So far, 8 point defects in crystals that contain nitrogen have been calculated with LDA in Quantum ESPRESSO, and their outward shift of the neighbours, maximum gap near the Fermi level and maximum shift of a host atom are listed in the table.

| crystal | crystal structure | defect | mean outward shift of neighbours (Å) | max. gap near the Fermi level (eV) | max. shift of a host atom (Å) |
|---|---|---|---|---|---|
| Y2Sc3N5 | C2/m | Sc vacancy (site 1 of 2), cell of 29 atoms | 0.189 | 0.387 | 0.2 |
| Sc2AlN3 | P-3m1 | Al-on-Sc antisite, cell of 24 atoms | -0.062 | 0.490 | 0.1 |
| Ge3N4 | P31c | N vacancy (site 1 of 4), cell of 27 atoms | -0.098 | 0.714 | 0.2 |
| GaN | zinc blende | Ga vacancy, cell of 31 atoms | 0.176 | 1.623 | 0.2 |
| Ga3AlN4 | Cmm2 | Ga-on-Al antisite, +1% biaxial strain in the (110) plane, cell of 32 atoms | 0.045 | 2.229 | 0.0 |
| ScAlN2 | R3m | Al vacancy, cell of 27 atoms | 0.393 | 2.377 | 0.5 |
| GaAl3N4 | P3m1 | Al vacancy (site 3 of 3), cell of 31 atoms | 0.222 | 2.914 | 0.2 |
| Si5GeN8 | Pm | Si vacancy (site 4 of 5), cell of 27 atoms | 0.426 | 3.765 | 0.8 |

Crystals with a larger outward shift of the neighbours mostly have a larger maximum gap near the Fermi level as well, though not in every case. Against this trend, the Sc vacancy in Y2Sc3N5 has a larger outward shift of the neighbours than the N vacancy in Ge3N4 (0.189 Å and -0.098 Å), but its maximum gap near the Fermi level of 0.387 eV is smaller than the 0.714 eV of the N vacancy in Ge3N4. Averaged over the 3 crystals that contain scandium, the maximum gap near the Fermi level is 1.085 eV, compared with 2.249 eV for all others. For maximum gap near the Fermi level, the range runs from 0.387 eV for the Sc vacancy in Y2Sc3N5 up to 3.765 eV for the Si vacancy in Si5GeN8.